Calculation results for crystals that contain scandium, minimum optical phonon frequency, minimum direct gap and maximum zone-centre phonon frequency without LO shift

The table lists the minimum optical phonon frequency, minimum direct gap and maximum zone-centre phonon frequency without LO shift of 19 crystals that contain scandium. All values were calculated with r2SCAN+rVV10 in the unnamed code.

| crystal | structure | min. optical phonon at Γ (cm⁻¹) | minimum direct gap (eV) | max. phonon at Γ, no LO shift (cm⁻¹) |
|---|---|---|---|---|
| ScPb2SbO6 | P4/mmm | −131 | 2.74 | 802 |
| ScPbPBr2 | P-6m2 | −61 | 1.33 | 394 |
| Sc2GeSe4 | R3m | 29 | 0.91 | 299 |
| Sc2GeS4 | R3m | 35 | 1.12 | 375 |
| Sc2SnTe4 | R-3m | 42 | 0.83 | 242 |
| Sc3BiTe2Se4 | Cm | 47 | 1.15 | 275 |
| Sc3SbTe3Se3 | Pm | 55 | 1.23 | 269 |
| ScAlGa2O6 | P-6m2 | 59 | 3.31 | 846 |
| ScAlCu2O4 | P-3m1 | 60 | 2.41 | 778 |
| Sc2Se3 | Pnma | 60 | 0.44 | 278 |
| ScInCS | P3m1 | 80 | 1.26 | 629 |
| ScZnInO4 | R3m | 82 | 2.32 | 640 |
| ScAlIn2O6 | P-6m2 | 86 | 3.13 | 765 |
| ScCl3 | R-3 | 86 | 4.27 | 358 |
| Y2ScAlO6 | P-6m2 | 106 | 3.62 | 853 |
| YScInN3 | P3m1 | 109 | 2.38 | 608 |
| ScTaO4 | Pnc2 | 139 | 4.14 | 862 |
| ScInO3 | R-3 | 145 | 4.11 | 638 |
| YSc2N3 | P-3m1 | 152 | 1.08 | 639 |

Where the minimum direct gap is larger, the maximum zone-centre phonon frequency without LO shift is mostly higher too. ScCl3 and ScAlCu2O4 break the tendency. With 4.27 eV, the minimum direct gap of ScCl3 is larger than the 2.41 eV of ScAlCu2O4. Its maximum zone-centre phonon frequency without LO shift, 358 cm⁻¹, is lower than the 778 cm⁻¹ of ScAlCu2O4. The tendency fails for ScPbPBr2 and YSc2N3 too. With 1.33 eV against 1.08 eV, ScPbPBr2 has the larger minimum direct gap. Its maximum zone-centre phonon frequency without LO shift, 394 cm⁻¹, is lower than the 639 cm⁻¹ found for YSc2N3. For ScCl3, the minimum direct gap is 4.27 eV. No other crystal here reaches that. At the other end stands Sc2Se3, with 0.44 eV. The crystals that contain oxygen number 8. They have a mean minimum direct gap of 3.22 eV. For the rest it is 1.45 eV. In the table, negative phonon frequencies stand for imaginary ones. An imaginary frequency means the structure is not stable in this form.